For 19 films that contain zirconium, the electron affinity and minimum direct gap listed here were obtained from calculations with PBEsol, carried out in Quantum ESPRESSO 7.5.

| crystal | crystal structure | film | electron affinity (eV) | minimum direct gap (eV) |
|---|---|---|---|---|
| Ba2ZrO4(001) | I4/mmm | 6.7 Å | 1.1 | 2.8 |
| Li2ZrF6(10-10) | P-31m | 4.3 Å | 1.9 | 6.9 |
| Zr2Hf3O10(100) | – | 9 Å, Zr at the surface | 2.1 | 3.0 |
| Zr3Hf2O10(001) | – | 8 Å, Hf at the surface | 2.1 | 3.3 |
| ZrTiPb2O6(010) | Amm2 | 8.0 Å | 2.8 | 2.8 |
| Sr2ZrTiO6(100) | I4/m | 8.4 Å | 3.1 | 3.0 |
| ZrSiO4(001) | – | 8 Å, O at the surface | 3.3 | 4.2 |
| ZrHfO4(010) | – | 10 Å, O at the surface | 3.7 | 3.5 |
| Cs2ZrI6(111) | Fm-3m | 13.3 Å | 3.8 | 1.8 |
| Zr2N2O(001) | Pnma | 12.6 Å | 3.8 | 1.2 |
| Zr2Ge4SeO11(10-11) | – | 12 Å, Se at the surface | 3.8 | 2.3 |
| ZrGeTe4(110) | Cmc2_1 | 3.8 Å | 4.0 | 1.2 |
| ZrSiSeO3(110) | – | 9 Å, Se at the surface | 4.2 | 1.7 |
| ZrS2(001) | P2_1/c | 12.4 Å | 4.5 | 1.1 |
| Zr3Sn2O10(001) | – | 8 Å, Sn at the surface | 4.5 | 1.6 |
| Zr5Ti5Se2O18(100) | – | 10 Å, Se at the surface | 4.8 | 2.1 |
| BaZrS3(100) | Pnma | 14.2 Å | 4.8 | 1.2 |
| ZrSnS4(110) | – | 8 Å, S at the surface | 5.3 | 0.9 |
| Zr3Sn3Se2S10(110) | – | 8 Å, Se at the surface | 5.3 | 0.7 |

Taken as a whole, the table shows a smaller minimum direct gap for crystals whose electron affinity is larger. An exception is found in ZrSiO4(001) and Ba2ZrO4(001). The electron affinity of ZrSiO4(001) is larger (3.3 eV against 1.1 eV), but its minimum direct gap, at 4.2 eV, is larger than that of Ba2ZrO4(001), at 2.8 eV. Zr5Ti5Se2O18(100) and Zr2N2O(001) also run counter to the general trend: with 4.8 eV against 3.8 eV, Zr5Ti5Se2O18(100) has the larger electron affinity, while its minimum direct gap (2.1 eV) is larger than that of Zr2N2O(001) (1.2 eV). Of the crystals listed, 4 contain sulfur. Their mean electron affinity is 5.0 eV, compared with 3.3 eV for the others.